The table below collects the change in volume per atom and density of states near the Fermi level for 14 point defects in crystals that contain carbon. Every value comes from an r2SCAN calculation carried out in VASP.

```
crystal     crystal structure                      defect  change in volume (%)  DOS within 0.4 eV of the Fermi level (states/eV per atom)
Si5GeC4                  Imm2                       25% B                  3.71                                                      0.077
Zr2Hf2CN3                 R3m                     16.7% O                  0.00                                                      0.298
Ti8CN7                   Cmmm                     7.14% P                  3.79                                                      0.400
HfTaC2                   R-3m  Nb-doped, cell of 28 atoms                  0.09                                                      0.263
NbC                 rock salt                    12.5% Cl                  6.36                                                      0.439
V2AlC                P6_3/mmc   N-doped, cell of 32 atoms                 −0.33                                                      0.544
TiTa2NbC4                Cmmm                       25% B                  2.25                                                      0.302
ZrHf2C2                  R-3m  Nb-doped, cell of 35 atoms                 −1.02                                                      0.457
Nb2SnC               P6_3/mmc  Pb-doped, cell of 32 atoms                  0.57                                                      0.466
Zr3Ti3C2N4               Pmm2                    8.33% Hf                 −0.24                                                      0.326
Ti2CN                    R-3m                       25% P                  7.40                                                      0.333
ZrHf3C2N2                Pmm2                     12.5% O                  0.15                                                      0.218
MoSi4C5                  P3m1                       20% N                 −2.37                                                      0.301
Hf2Ta3NbC6               P2/m  Mo-doped, cell of 24 atoms                 −0.52                                                      0.305
```

The densities of states near the Fermi level do not follow the changes in volume per atom in any clear way across this set. The density of states near the Fermi level ranges from 0.077 states/eV per atom for Si5GeC4 with 25% B up to 0.544 states/eV per atom for N-doped V2AlC.